Calculated band gap and ionisation energy for single layers

This table holds the calculated band gap and ionisation energy of 10 single layers. The calculations were done in GPAW at the r2SCAN level. The crystal structures had been relaxed with PBE before these calculations.

```
crystal      band gap (eV)  ionisation energy (eV)
GeBi2Te4             1.228                   5.402
PtPbSe4              0.190                   5.635
GeSnO2               2.683                   5.757
Si4Sn2As3P3          1.887                   5.768
Cu2ReBr6             0.933                   5.878
Mo3Se2S4             1.673                   5.918
VReMo2S8             1.407                   5.934
GaSe                 2.306                   6.108
Zr2TiSe2S4           0.683                   6.149
HfSnS4               0.680                   6.957
```

For these crystals, the ionisation energy and the band gap appear to be unrelated. The ionisation energy is almost equal for GaSe (6.108 eV) and Zr2TiSe2S4 (6.149 eV). Their band gap differs clearly, with 2.306 eV against 0.683 eV. The largest band gap in the table belongs to GeSnO2, with 2.683 eV, and the smallest to PtPbSe4, with 0.190 eV.